The following values of mean nearest-neighbour distance and maximum atomic spin moment were calculated for 8 crystals of the CdI2 type with PBE+D3(BJ), using GPAW 26.7.0.

\begin{tabular}{lrr}
\hline
crystal & mean nearest-neighbour distance (Å) & max. spin moment of an atom (μB) \\
\hline
CoO2 & 1.88 & 0.7 \\
VI2 & 2.82 & 2.5 \\
RuS2 & 2.36 & 0.3 \\
FeSe2 & 2.39 & 1.4 \\
CrBr2 & 2.64 & 3.4 \\
VBr2 & 2.62 & 2.5 \\
VO2 & 1.94 & 1.0 \\
CuCl2 & 2.43 & 0.5 \\
\hline
\end{tabular}

The maximum atomic spin moment ranges from 0.3 μB for RuS2 to 3.4 μB for CrBr2. The mean nearest-neighbour distance and the maximum atomic spin moment generally rise together across the table. The tendency does not hold for RuS2 and CoO2. The mean nearest-neighbour distance of RuS2 is larger, 2.36 Å against 1.88 Å, but its maximum atomic spin moment, 0.3 μB, is smaller than that of CoO2, 0.7 μB.